This table gives calculated values of the distance to the site's neighbours, maximum atomic spin moment, change in volume per atom and substitution energy for 7 silver-doped crystals, obtained with PBE in Quantum ESPRESSO.

| crystal | crystal structure | defect | mean distance to neighbours (Å) | max. spin moment of an atom (μB) | change in volume (%) | substitution energy (eV) |
|---|---|---|---|---|---|---|
| SiGe3O8 | Cmmm | Ag-doped, cell of 48 atoms | 2.0359 | 0.4 | 3.289 | 9.80 |
| CaMgF4 | Cmmm | Ag-doped, cell of 24 atoms | 2.2986 | 0.5 | 3.671 | 7.13 |
| MgTiB2O6 | R-3 | Ag-doped, cell of 40 atoms | 2.2812 | 0.4 | 2.637 | 6.42 |
| ZnBeO2 | I-42d | Ag-doped, cell of 40 atoms | 2.1748 | 0.3 | 1.370 | 3.80 |
| Co | fcc | Ag-doped, cell of 27 atoms | 2.5774 | 1.8 | 2.192 | 1.46 |
| Ni | fcc | Ag-doped, cell of 27 atoms | 2.5610 | 0.7 | 2.522 | 1.22 |
| CdSiN2 | R3m | Ag-doped, cell of 28 atoms | 2.2365 | 0.1 | -1.290 | 1.05 |

Ag-doped Co has the largest maximum atomic spin moment in the table (1.8 μB). The smallest maximum atomic spin moment is found for Ag-doped CdSiN2 (0.1 μB). Crystals with a larger maximum atomic spin moment tend to have a larger distance to the site's neighbours. The tendency does not hold for Ag-doped SiGe3O8 and Ag-doped CdSiN2. The maximum atomic spin moment of Ag-doped SiGe3O8, 0.4 μB, is larger than that of Ag-doped CdSiN2, 0.1 μB, but its distance to the site's neighbours, 2.0359 Å, is smaller than the 2.2365 Å of Ag-doped CdSiN2. The defects carry no charge, and the atoms added or removed are exchanged with the pure elements.